**Crystals that contain indium and their calculated birefringence and effective electron mass**

For each of 7 crystals that contain indium, the workflow calculated the birefringence and effective electron mass with PBEsol, using VASP. The results are collected in the following table.

```json
[
  {"crystal": "LiInSe2", "structure": "I-42d", "birefringence, extraordinary less ordinary index": 0.0815, "electron mass (mₑ)": 0.20},
  {"crystal": "LuGa2InO6", "structure": "P-3m1", "birefringence, extraordinary less ordinary index": -0.0048, "electron mass (mₑ)": 0.27},
  {"crystal": "CsInO2", "structure": "P6_3/mmc", "birefringence, extraordinary less ordinary index": -0.0723, "electron mass (mₑ)": 0.28},
  {"crystal": "ScGa2InO6", "structure": "R3", "birefringence, extraordinary less ordinary index": -0.0604, "electron mass (mₑ)": 0.29},
  {"crystal": "CsInS2", "structure": "I4/mcm", "birefringence, extraordinary less ordinary index": 0.2851, "electron mass (mₑ)": 0.29},
  {"crystal": "ZnIn4CdO8", "structure": "F-43m", "birefringence, extraordinary less ordinary index": 0.0000, "electron mass (mₑ)": 0.16},
  {"crystal": "MgIn2O4", "structure": "spinel", "birefringence, extraordinary less ordinary index": 0.0000, "electron mass (mₑ)": 0.25}
]
```

No clear connection between the birefringence and the effective electron mass can be seen in these results.